## Computed outward shift of the neighbours and maximum shift of a host atom for a set of point defects in crystals that contain tellurium

The following table contains calculated outward shift of the neighbours and maximum shift of a host atom for 13 point defects in crystals that contain tellurium. All calculations used r2SCAN+rVV10 and were run in the unnamed plane-wave code.

```
crystal      crystal structure                                                                                              defect  mean outward shift of neighbours (Å)  max. shift of a host atom (Å)
Ga2GeSb2Te7               P3m1                                                          Sb vacancy (site 2 of 2), cell of 35 atoms                                  0.51                           1.43
Pb2Bi2Te5                P-3m1                                                         Te vacancy (next to 6 Bi), cell of 35 atoms                                 -0.17                           0.60
InGe2SbTe5                P3m1                                                                        Sb vacancy, cell of 35 atoms                                 -0.06                           0.39
Ge2Sb4Te7Se                 Cm                                                   Se-on-Ge antisite (site 2 of 2), cell of 28 atoms                                  0.30                           0.33
PdPtTe4                 P2_1/c                                          Te vacancy (next to 1 Pd, 2 Pt and 1 Te), cell of 23 atoms                                  0.02                           0.27
WTeS                     P-6m2                                                           W vacancy (next to 6 S), cell of 35 atoms                                  0.20                           0.23
ZrMoTe4                 P2_1/m                                                          Te vacancy (site 4 of 4), cell of 23 atoms                                  0.15                           0.21
Tl2HgSiTe4               I-42m                                                                        Hg vacancy, cell of 31 atoms                                 -0.02                           0.17
Ga2In2TeSe3                 Cm  In-on-Ga antisite (next to 1 Ga and 3 Se), +1% biaxial strain in the (100) plane, cell of 32 atoms                                  0.16                           0.17
Ta2MoTe2Se4               P3m1                                                          Ta vacancy (site 1 of 2), cell of 35 atoms                                  0.06                           0.11
In4TeSeS2                 P3m1                                                    In-on-S antisite (site 1 of 2), cell of 32 atoms                                  0.04                           0.11
Mo2Te3Se                  P3m1                                         Se-on-Mo antisite (next to 3 Se and 3 Te), cell of 24 atoms                                  0.05                           0.08
ReMo3TeS7                 P3m1                                                   Re-on-Mo antisite (site 1 of 3), cell of 36 atoms                                 -0.02                           0.02
```

The values of maximum shift of a host atom span the interval between 0.02 Å, for the Re-on-Mo antisite in ReMo3TeS7, and 1.43 Å, for the Sb vacancy in Ga2GeSb2Te7. The data do not reveal any clear connection between the maximum shift of a host atom and the outward shift of the neighbours. A mean maximum shift of a host atom of 0.72 Å is found for the 3 crystals that contain germanium, and a mean of 0.20 Å for all others.